We calculated the Poisson's ratio and elastic constant C33 of 6 crystals of space group R-3m that contain zirconium with PBEsol in the unnamed code, and the table collects the results.

| crystal | Poisson's ratio | C33 (GPa) |
|---|---|---|
| ZrTaGe2 | 0.3125 | 178 |
| ZrNiSi4 | 0.2729 | 297 |
| Li5Zr2 | 0.2843 | 51 |
| ZrTaSi2 | 0.3197 | 177 |
| ZrW3C4 | 0.2712 | 536 |
| ZrTaC2 | 0.2122 | 525 |

Crystals with a higher Poisson's ratio mostly have a lower elastic constant C33. ZrTaGe2 and Li5Zr2 go against this tendency: ZrTaGe2 has the higher Poisson's ratio (0.3125 against 0.2843), yet its elastic constant C33, 178 GPa, is higher than that of Li5Zr2, 51 GPa. ZrTaSi2 has the highest Poisson's ratio in the table, 0.3197, and ZrTaC2 the lowest, 0.2122.